I calculated the electron affinity, ionisation energy and band gap of 14 films that contain strontium with r2SCAN in VASP 6.6.1, and the results are in the table below.

```
crystal           crystal structure                    film  electron affinity (eV)  ionisation energy (eV)  band gap (eV)
SrF2(110)                  fluorite                   8.2 Å                   0.534                     6.9            6.4
SrS(001)                  rock salt                  17.9 Å                   1.854                     4.8            2.9
SrSO3(010)                   P2_1/m                   5.3 Å                   1.273                     6.1            4.8
KSrCO3F(11-20)                P-6m2                  13.1 Å                   1.467                     5.7            4.3
SrC2(110)                    I4/mmm                   8.7 Å                   2.691                     4.8            2.1
Sr2HfSnO6(100)                 I4/m                   5.7 Å                   2.094                     5.6            3.5
SrCl2(100)                     Pnnm                  16.5 Å                   2.106                     7.8            5.7
RbSrCO3F(11-20)               P-6m2                   5.3 Å                   1.164                     5.4            4.2
SrMgSe2(110)                 P4/mmm                   5.9 Å                   2.920                     4.9            2.0
SrZn2P2(11-20)                P-3m1                   8.1 Å                   2.398                     4.0            1.6
SrPbTe2(110)                      –  9 Å, Pb at the surface                   4.095                     5.2            1.1
Sr2PdO3(001)                   Immm                  19.1 Å                   2.367                     2.9            0.5
SrCaCu2P2(11-20)              P-3m1                   8.0 Å                   2.495                     3.4            1.0
Sr2SeS(110)                  P4/mmm                   9.3 Å                   1.838                     4.7            2.9
```

SrF2(110) has the largest band gap in the table, 6.4 eV, and Sr2PdO3(001) the smallest, 0.5 eV. On the whole, the ionisation energy tends to be higher where the band gap is larger. Compare Sr2SeS(110) and SrPbTe2(110): the band gap is larger for Sr2SeS(110) (2.9 eV, against 1.1 eV), but the ionisation energy is lower (4.7 eV, against 5.2 eV). If you separate the 3 crystals that contain fluorine from the others, the mean band gap comes to 5.0 eV for them and 2.6 eV for the rest.